**Computed density, Debye temperature and elastic constant C12, crystals with the cubic Laves structure**

Listed below are 7 crystals with the cubic Laves structure with their density, Debye temperature and elastic constant C12. All values were calculated with PBE, using the unnamed code.

```
crystal,density (g/cm³),elastic Debye temperature (K),C12 (GPa)
YAl2,3.9,471.91,33.6
V2Mo,7.6,437.88,157.9
NbZn2,8.2,432.58,81.0
V2W,11.1,404.02,165.7
SrAl2,3.3,384.97,24.5
TaV2,10.4,261.43,166.3
ZrV2,6.5,155.08,131.9
```

The density and the elastic constant C12 broadly rise together in this table. One exception: NbZn2 has a higher density than V2Mo, 8.2 g/cm³ against 7.6 g/cm³, but a lower elastic constant C12, 81.0 GPa against 157.9 GPa. Among the crystals, the 4 that contain vanadium average 8.9 g/cm³ in density. The others average 5.1 g/cm³. At the top of the range in density stands V2W, with 11.1 g/cm³. At the bottom stands SrAl2, with 3.3 g/cm³.